The band gaps of 13 crystals that contain oxygen were calculated with GLLB-SC in GPAW and are gathered in the table that follows. Before these calculations, each structure was relaxed with PBEsol. Mean atomic masses are listed for reference. They follow from the formulas rather than from the calculations.

| crystal | structure | band gap (eV) | mean atomic mass (u) |
|---|---|---|---|
| Sr4As2O | I4/mmm | 2.8 | 73.76 |
| HfO2 | P3_121 | 8.9 | 70.16 |
| ZrHf3O8 | P-4m2 | 7.6 | 62.89 |
| ZrHfO4 | P2_1/m | 7.5 | 55.62 |
| KAgO | I4/mmm | 3.7 | 54.32 |
| HgAs2O6 | P-31m | 2.2 | 49.60 |
| HfTiO4 | Pmn2_1 | 6.0 | 48.39 |
| Li2NbBiO6 | R-3 | 3.1 | 41.18 |
| CdAs2O6 | P-31m | 4.0 | 39.81 |
| MgSnO3 | R32 | 4.7 | 38.20 |
| TiO2 | P3_221 | 5.9 | 26.62 |
| TiSi2GeN4O2 | P1 | 4.6 | 26.47 |
| TiSi3O8 | C222 | 5.3 | 21.68 |

Whatever the band gap, the mean atomic mass varies without any evident dependence on it in this set. At 8.9 eV, the band gap of HfO2 is the largest listed, whereas that of HgAs2O6, at 2.2 eV, is the smallest. Taking only the 4 crystals that contain hafnium, the band gap averages 7.5 eV, whereas the others average 4.0 eV.